# Computed values of mean nearest-neighbour distance, density and lattice parameter b for crystals of space group P4/mmm

The following table contains the mean nearest-neighbour distance, density and lattice parameter b of 6 crystals of space group P4/mmm. All values are calculated, using PET-OMat-S in UPET.

| crystal | mean nearest-neighbour distance (Å) | density (g/cm³) | b (Å) |
|---|---|---|---|
| NiCuO2 | 2.11 | 6.76 | 2.995 |
| CdNiO2 | 2.27 | 7.14 | 3.222 |
| RuMo | 2.74 | 11.05 | 3.852 |
| Zn2TeSe | 2.78 | 6.40 | 3.965 |
| Mn2TeSe | 2.81 | 5.89 | 3.972 |
| Hg2TeSe | 2.98 | 9.37 | 4.252 |

Sorting the table by the mean nearest-neighbour distance gives precisely the same order as sorting it by the lattice parameter b. Of the crystals in the table, Hg2TeSe has the largest lattice parameter b (4.252 Å) and NiCuO2 the smallest (2.995 Å). The 3 crystals that contain selenium have a mean lattice parameter b of 4.063 Å, the remaining ones a mean of 3.356 Å.